### Tabulated mean nearest-neighbour distance and density of states near the Fermi level for crystals of space group Pm-3m

The following table gives the calculated mean nearest-neighbour distance and density of states near the Fermi level of 6 crystals of space group Pm-3m. The calculations were carried out with PBEsol+D3(BJ) in GPAW 26.7.0. It should be borne in mind that the mean atomic mass is determined by the chemical formula alone and was not calculated.

\begin{tabular}{lrrr}
\hline
crystal & mean nearest-neighbour distance (Å) & DOS within 0.2 eV of the Fermi level (states/eV per atom) & mean atomic mass (u) \\
\hline
Ca3AuN & 2.55 & 0.497 & 66.24 \\
Ag3IO & 2.43 & 0.260 & 93.30 \\
Ga4C & 2.31 & 0.435 & 58.18 \\
Bi & 3.18 & 0.508 & 208.98 \\
LaB6 & 1.83 & 0.123 & 29.11 \\
Cu3IO & 2.23 & 0.287 & 66.71 \\
\hline
\end{tabular}

The values of the mean nearest-neighbour distance extend from 1.83 Å, obtained for LaB6, up to 3.18 Å, obtained for Bi. The mean nearest-neighbour distance tends to be larger where the density of states near the Fermi level is higher. Comparison of Ga4C with Ag3IO shows a departure from this pattern. The density of states near the Fermi level of Ga4C is higher (0.435 states/eV per atom compared with 0.260 states/eV per atom), whereas its mean nearest-neighbour distance is smaller (2.31 Å compared with 2.43 Å).